This table contains minimum direct gaps of 13 crystals that contain selenium, computed at the mBJ level with VASP 6.6.1. Structural relaxation had been carried out separately, with PBEsol, prior to these calculations. The mean atomic mass is derived from the chemical formula rather than from the calculations.

| crystal | minimum direct gap (eV) | mean atomic mass (u) |
|---|---|---|
| Mg3SeS2 (I-4m2) | 4.5 | 36 |
| Mg2SeS (Cm) | 4.3 | 40 |
| MgSe (zinc blende) | 4.0 | 52 |
| MgZn4Se4S (Imm2) | 3.1 | 63 |
| Al3InCd2Se8 (C2) | 2.7 | 75 |
| ZnBeTeSe (P3m1) | 2.6 | 70 |
| Rb2PtSe2 (Immm) | 2.2 | 105 |
| FeSe2 (Pnnm) | 1.5 | 71 |
| Pb2TeSe (P3m1) | 1.3 | 155 |
| MgHg3Se2S2 (Cm) | 1.0 | 106 |
| Pb6Te2Se3S (Pm) | 0.9 | 147 |
| OsSe2 (Pnnm) | 0.8 | 116 |
| Te4Se5 (P1) | 0.3 | 101 |

Where the minimum direct gap is larger, the mean atomic mass is usually lower. An exception is seen for Pb2TeSe and Te4Se5: Pb2TeSe has the larger minimum direct gap of the two (1.3 eV against 0.3 eV), yet its mean atomic mass is higher (155 u against 101 u). Averaged over the 5 crystals that contain magnesium, the minimum direct gap is 3.4 eV. The remaining crystals average 1.5 eV. At the top of the range in minimum direct gap stands Mg3SeS2 with 4.5 eV. At the bottom stands Te4Se5 with 0.3 eV.